### Data on crystals that contain germanium: product of resistivity and mean free path and density

All product of resistivity and mean free path and density values for the 15 crystals that contain germanium below were calculated in the unnamed code at the r2SCAN level.

| crystal | resistivity × mean free path (×10⁻¹⁶ Ω m²) | density (g/cm³) |
|---|---|---|
| TiWSi2Ge2 (F222) | 21.06 | 8.206 |
| WSiGe (F222) | 19.91 | 11.076 |
| Ni3Ge (Cu3Au type) | 23.80 | 9.368 |
| LaAlGe (P-6m2) | 47.59 | 5.578 |
| TiSiGe (Fdd2) | 13.05 | 5.525 |
| Ni2SiGe (Pmm2) | 12.97 | 7.446 |
| Ti3AlGe (Pm-3m) | 18.08 | 4.013 |
| TiVSiGe (Cmm2) | 10.32 | 5.783 |
| Ti2Mo2SiGe (P4mm) | 11.54 | 6.849 |
| TaWSi2Ge2 (P4mm) | 22.41 | 10.638 |
| Pd4SiGe (P4/mmm) | 10.97 | 9.165 |
| MoSiGe (F222) | 51.26 | 7.657 |
| NbWGe4 (P4/mmm) | 19.94 | 10.059 |
| CaGe2 (R-3m) | 72.67 | 4.295 |
| Pt2Ge (I4/mmm) | 11.30 | 15.427 |

The product of resistivity and mean free path ranges from 10.32 ×10⁻¹⁶ Ω m² for TiVSiGe up to 72.67 ×10⁻¹⁶ Ω m² for CaGe2. The density and the product of resistivity and mean free path show no clear relation to each other in this table. LaAlGe and TiSiGe nearly match in density, at 5.578 g/cm³ and 5.525 g/cm³, but not in product of resistivity and mean free path, where they give 47.59 ×10⁻¹⁶ Ω m² and 13.05 ×10⁻¹⁶ Ω m².

The calculations do not establish that each of these crystals can be made, and some of them have so far existed only on paper.